Data: density of states near the Fermi level and defect formation energy of 7 phosphorus interstitials, each value calculated in VASP with PBE.

```
crystal	crystal structure	defect	DOS within 0.4 eV of the Fermi level (states/eV per atom)	defect formation energy (eV)
Ir2P	antifluorite	P interstitial, cell of 25 atoms	0.236	1.894
InPd5P	P4/mmm	P interstitial, cell of 29 atoms	0.394	2.089
InP3	R-3m	P interstitial, cell of 33 atoms	0.126	2.146
SnP3	R-3m	P interstitial, cell of 33 atoms	0.256	1.869
Ru2SbP	Pmn2_1	P interstitial, cell of 33 atoms	0.506	1.692
MoP	Amm2	P interstitial, +2% biaxial strain in the (10-10) plane, cell of 33 atoms	0.457	4.330
TaWMo2P4	Cm	P interstitial, cell of 25 atoms	0.466	4.581
```

The density of states near the Fermi level ranges from 0.126 states/eV per atom for the P interstitial in InP3 to 0.506 states/eV per atom for the P interstitial in Ru2SbP. In this table, the defect formation energy and the density of states near the Fermi level show no clear relation. Defect energies are for neutral defects, with atoms exchanged with the pure elements.